I ran PBE calculations in VASP on 20 crystals that contain nickel, and the table below collects their formation energy and mean nearest-neighbour distance. The mean atomic mass is not a calculated result. It follows directly from the formula.

| crystal | formation energy (eV/atom) | mean nearest-neighbour distance (Å) | mean atomic mass (u) |
|---|---|---|---|
| InFeCo4NiSb (R3m) | 0.06 | 2.5345 | 73.36 |
| NiIrSi2 (Pmm2) | -0.50 | 2.3761 | 76.77 |
| Ni2Si (Pnma) | -0.55 | 2.3240 | 48.49 |
| FeNi2SbO6 (R3) | -1.05 | 1.9709 | 39.10 |
| FeCoNi9Pt (P3m1) | -0.04 | 2.4851 | 69.84 |
| NiPd2IrGe2 (P-4m2) | -0.39 | 2.4545 | 101.50 |
| Al3NiPtRh (P4mm) | -0.88 | 2.5668 | 72.94 |
| Ni3Pd2PtSi3 (Pm) | -0.58 | 2.3546 | 74.25 |
| Ni2Pd2Si3Sn (Pm) | -0.42 | 2.3736 | 66.65 |
| CoNiMo (I4mm) | 0.06 | 2.5308 | 71.19 |
| Mn2Fe3CoNi4 (P4mm) | 0.00 | 2.4766 | 57.11 |
| Co5NiPd (Cm) | 0.05 | 2.4705 | 65.68 |
| Ni3RuSi2Ge2 (Pm) | -0.39 | 2.3505 | 59.82 |
| Ni4CuAg7Sn4 (Pm) | 0.02 | 2.6904 | 95.52 |
| NiCu4 (C2/m) | 0.01 | 2.5292 | 62.58 |
| FeCoNiPb (F-43m) | 0.33 | 2.6492 | 95.17 |
| Ni2HgPb (P-6m2) | 0.07 | 2.6818 | 131.29 |
| Ni4Si3Ge3 (P-6m2) | -0.28 | 2.3808 | 53.69 |
| FeNi3Pt (I4mm) | -0.04 | 2.5294 | 85.40 |
| Ni4PtSi10 (Immm) | -0.35 | 2.3696 | 47.38 |

The formation energy is highest for FeCoNiPb and lowest for FeNi2SbO6, at 0.33 eV/atom and -1.05 eV/atom respectively. On the whole, the formation energy follows the mean nearest-neighbour distance: a larger mean nearest-neighbour distance mostly comes with a higher formation energy. Compare Al3NiPtRh with Ni4Si3Ge3: Al3NiPtRh has the larger mean nearest-neighbour distance (2.5668 Å versus 2.3808 Å), but a formation energy (-0.88 eV/atom) that is lower than that of Ni4Si3Ge3 (-0.28 eV/atom). I find another exception in FeNi3Pt and Co5NiPd: FeNi3Pt has the larger mean nearest-neighbour distance of the two (2.5294 Å versus 2.4705 Å) and still shows a lower formation energy (-0.04 eV/atom versus 0.05 eV/atom). Averaged over the 6 crystals that contain cobalt, the formation energy is 0.08 eV/atom, against -0.38 eV/atom for the rest.